Each row of the table is one of 11 films that contain caesium. The columns give the mean nearest-neighbour distance, band gap and electron affinity. These are results of r2SCAN calculations in the unnamed plane-wave code.

| crystal | crystal structure | film | mean nearest-neighbour distance (Å) | band gap (eV) | electron affinity (eV) |
|---|---|---|---|---|---|
| Cs2CuAuO2(010) | C2/m | 11.6 Å | 2.2188 | 1.1 | 1.2 |
| Cs3AlF6(110) | Fm-3m | 13.0 Å | 2.1512 | 5.9 | 0.9 |
| Cs2SnCl6(111) | Fm-3m | 12.4 Å | 2.7196 | 3.4 | 3.8 |
| CsCrS2(11-20) | R-3m | 5.5 Å | 2.5897 | 0.4 | 2.7 |
| Cs2TlMoF6(110) | Fm-3m | 10.1 Å | 2.2976 | 1.3 | 2.2 |
| Cs2TeCl6(111) | Fm-3m | 12.1 Å | 2.8023 | 3.0 | 3.3 |
| CsIBr2(11-20) | R-3m | 12.8 Å | 2.9781 | 2.1 | 4.0 |
| CsRbO2(100) | Imm2 | 8.4 Å | 2.1393 | 1.4 | 0.6 |
| Cs6InAs3(010) | P2_1/m | 12.9 Å | 3.2061 | 0.5 | 1.3 |
| Cs2O(11-20) | R-3m | 6.2 Å | 2.6416 | 1.1 | 1.2 |
| CsKY2F8(11-20) | – | 8 Å, Cs at the surface | 2.2755 | 7.2 | 0.6 |

The electron affinity and the mean nearest-neighbour distance tend to rise together. There may be exceptions. An exception is Cs2SnCl6(111). Its electron affinity of 3.8 eV is larger than the 1.3 eV of Cs6InAs3(010). Its mean nearest-neighbour distance of 2.7196 Å is smaller than the 3.2061 Å of Cs6InAs3(010). Cs2TlMoF6(110) and Cs2O(11-20) also depart from the tendency: Cs2TlMoF6(110) has the larger electron affinity (2.2 eV against 1.2 eV), yet its mean nearest-neighbour distance is smaller (2.2976 Å against 2.6416 Å). No crystal in the table has a mean nearest-neighbour distance above that of Cs6InAs3(010), which is 3.2061 Å. No crystal has one below that of CsRbO2(100), which is 2.1393 Å.